**Crystals that contain iron: formation energy and density of states near the Fermi level**

Using GPAW and the LDA method, we computed the formation energy and density of states near the Fermi level for 9 crystals that contain iron, and the table gathers them in one place. Unlike the other columns, the mean atomic mass requires no calculation of the crystal. The formula alone fixes it.

```
crystal     structure  mean atomic mass (u)  formation energy (eV/atom)  DOS within 0.2 eV of the Fermi level (states/eV per atom)
FeCo2Ni3         P2/m                    58                       -0.01                                                        1.0
MnFeNi4Pt2       Pmmm                    92                       -0.12                                                        0.9
BaFe2As2       I4/mmm                    80                       -0.67                                                        0.6
FeCoC2O6          R-3                    23                       -1.36                                                        0.9
Ti2FeS4          C2/m                    40                       -1.42                                                        0.5
Fe2O3            R-3c                    32                       -1.58                                                        0.8
AlFeBi2O6        I4/m                    60                       -1.89                                                        0.5
LaFeAsO        P4/nmm                    71                       -2.00                                                        0.5
Ca2FeCoO6       Fm-3m                    29                       -2.18                                                        0.4
```

The highest density of states near the Fermi level belongs to FeCo2Ni3 (1.0 states/eV per atom), while Ca2FeCoO6 has the lowest (0.4 states/eV per atom). The density of states near the Fermi level and the formation energy are broadly linked, in that crystals with a higher density of states near the Fermi level mostly show a higher formation energy. Compare FeCoC2O6 and BaFe2As2: the density of states near the Fermi level is higher for FeCoC2O6 (0.9 states/eV per atom, against 0.6 states/eV per atom), while the formation energy is lower (-1.36 eV/atom, against -0.67 eV/atom).